**Degrees of spin polarisation near the Fermi level of crystals that contain silicon**

We calculated the degrees of spin polarisation near the Fermi level of 13 crystals that contain silicon with r2SCAN+rVV10. The calculations were run in VASP. The results are in the table. Before these calculations, the structures had been relaxed with a different method, PBEsol. The mean atomic mass is fixed by the formula. The calculations do not change it.

| crystal | structure | mean atomic mass (u) | degree of spin polarisation (%) |
|---|---|---|---|
| GdYSi4 | I-4m2 | 59.75 | 0.0 |
| LaMnSi2 | Cmcm | 62.50 | 3.2 |
| GdRu2Si2 | I4/mmm | 83.11 | 10.1 |
| MnCdCoSi | P4mm | 63.59 | 15.5 |
| Co3Si2 | P-6m2 | 46.59 | 26.2 |
| CoNiSi2 | Pmm2 | 43.45 | 26.3 |
| Co5Si3Ge2 | P2/m | 52.42 | 28.1 |
| NbMnSi | P-62m | 58.64 | 35.5 |
| Ca2FeMoSi2 | P-4m2 | 48.02 | 40.3 |
| Co2Pd3Pt2Si | Pm | 106.92 | 43.0 |
| CoRuSiGe | Pmn2_1 | 65.18 | 49.3 |
| Co3RuSi3Ge | R3 | 54.34 | 55.6 |
| CeCoSi | P4/nmm | 75.71 | 80.4 |

In this table, the degree of spin polarisation near the Fermi level and the mean atomic mass do not seem to be related. Of all the crystals, CeCoSi has the highest degree of spin polarisation near the Fermi level (80.4 %). GdYSi4 has the lowest degree of spin polarisation near the Fermi level (0.0 %).